# Crystals of 5 elements: calculated density and maximum zone-centre phonon frequency without LO shift

Listed below are density and maximum zone-centre phonon frequency without LO shift for 17 crystals of 5 elements. None of the values is measured, since all come from SevenNet-l3i5 calculations in SevenNet.

| crystal | structure | density (g/cm³) | max. phonon at Γ, no LO shift (cm⁻¹) |
|---|---|---|---|
| KBe2BCl2O3 | R32 | 2.042 | 1241.6 |
| Sr2Li2SeSF2 | P4mm | 3.751 | 422.9 |
| Sr2Ti2P2OF2 | I4/mmm | 4.094 | 431.5 |
| SrAgCO3F | P-6m2 | 4.159 | 1350.1 |
| CdCu2SiSe2S2 | Fmm2 | 4.776 | 442.2 |
| Al3GaIn2As3N3 | Cm | 4.818 | 562.3 |
| LaScTiAlO6 | R3 | 5.053 | 658.8 |
| Sr2Cu2SeSF2 | P4mm | 5.231 | 293.2 |
| BaCaInRuO6 | F-43m | 5.872 | 777.4 |
| LuNbSiGeO8 | I-4m2 | 5.948 | 987.1 |
| BaSrYTaO6 | F-43m | 6.423 | 815.6 |
| ZnCdGeSnO6 | R3 | 6.480 | 611.9 |
| HfGa2Cu2SnO8 | Imm2 | 6.868 | 685.1 |
| LaScAlBiO6 | I-4 | 7.026 | 703.9 |
| BaSrSnPbO6 | I-4 | 7.114 | 620.3 |
| BaZrSnPbO6 | Pmm2 | 7.248 | 725.0 |
| Ti2TaMoCN3 | P3m1 | 8.438 | 616.9 |

The density ranges from 2.042 g/cm³ for KBe2BCl2O3 to 8.438 g/cm³ for Ti2TaMoCN3. Knowing the maximum zone-centre phonon frequency without LO shift of a crystal in this table says little about its density.